Results: volume per atom and elastic constant C12 of crystals of two elements

For 10 crystals of two elements, we calculated the volume per atom and elastic constant C12 with PET-OMAD-S+D3(BJ) in UPET, and the results are collected below.

```
crystal	structure	volume per atom (Å³)	C12 (GPa)
LiBr	rock salt	18.68	15
CaCl2	fluorite	23.35	19
MgCl2	R-3m	20.98	21
SrCl2	fluorite	26.50	24
Sb2Se3	R-3m	24.82	29
GaSb	zinc blende	27.49	42
CdSe	wurtzite	27.26	51
GaAs	zinc blende	22.00	53
AlN	rock salt	8.10	159
TiO2	rutile	10.16	296
```

There is no clear trend linking the elastic constant C12 to the volume per atom in this set. In this set, LiBr has the lowest elastic constant C12, at 15 GPa, and TiO2 the highest elastic constant C12, at 296 GPa.